Calculated band gaps of crystals that contain cobalt

For 8 crystals that contain cobalt, the band gaps were calculated with HSE06, using Quantum ESPRESSO 7.5, and the results are collected in the table. Lattice and atomic positions were taken from an earlier relaxation carried out with r2SCAN. Unlike the other columns, the mean atomic mass needs no calculation. It is fixed by the chemical formula.

```
crystal       structure  band gap (eV)  mean atomic mass (u)
CaCo2S4          spinel           2.05                 40.88
VCoSi      half-Heusler           1.42                 45.99
NaYCo4O8          F-43m           3.45                 33.97
CaCo2O4          spinel           3.45                 31.71
CaCo2O4            Pnma           2.89                 31.71
Mg2ZnCoF8           P-1           4.52                 27.08
NaLaCo4O8         F-43m           3.39                 37.54
Mg3CoF8            C2/m           4.52                 23.65
```

In most pairs of crystals, the one with the larger band gap has the lower mean atomic mass. Compare NaYCo4O8 with CaCo2O4 (Pnma): although NaYCo4O8 has the larger band gap, 3.45 eV as opposed to 2.89 eV, its mean atomic mass (33.97 u) is higher than that of CaCo2O4 (Pnma) (31.71 u).